**Computed formation energy and product of resistivity and mean free path for crystals that contain niobium**

The table below holds the formation energy and product of resistivity and mean free path of 8 crystals that contain niobium, obtained from r2SCAN calculations performed in the unnamed code.

```
crystal   structure  formation energy (eV/atom)  resistivity × mean free path (×10⁻¹⁶ Ω m²)
NbPd2          Immm                      -0.444                                        8.50
TiNb2CN2       Amm2                      -1.015                                       10.41
NbNi2Si2     I4/mmm                      -0.601                                       14.57
TaNb2CN2       Amm2                      -1.014                                       13.51
Ta3Nb         Fm-3m                       0.008                                        4.26
NbSiC2          R3m                       0.024                                       14.51
Nb2Mo        I4/mmm                      -0.103                                        6.32
Nb2VCN2        Amm2                      -0.940                                       14.19
```

Among these crystals, the formation energy of NbSiC2 is highest, at 0.024 eV/atom. That of TiNb2CN2 is lowest, at -1.015 eV/atom. The product of resistivity and mean free path and the formation energy show no clear relation in this table. With similar products of resistivity and mean free path of 14.57 ×10⁻¹⁶ Ω m² and 14.51 ×10⁻¹⁶ Ω m², NbNi2Si2 and NbSiC2 still differ markedly in formation energy: -0.601 eV/atom against 0.024 eV/atom. A mean formation energy of -0.990 eV/atom is found for the 3 crystals that contain nitrogen, against -0.223 eV/atom for all others.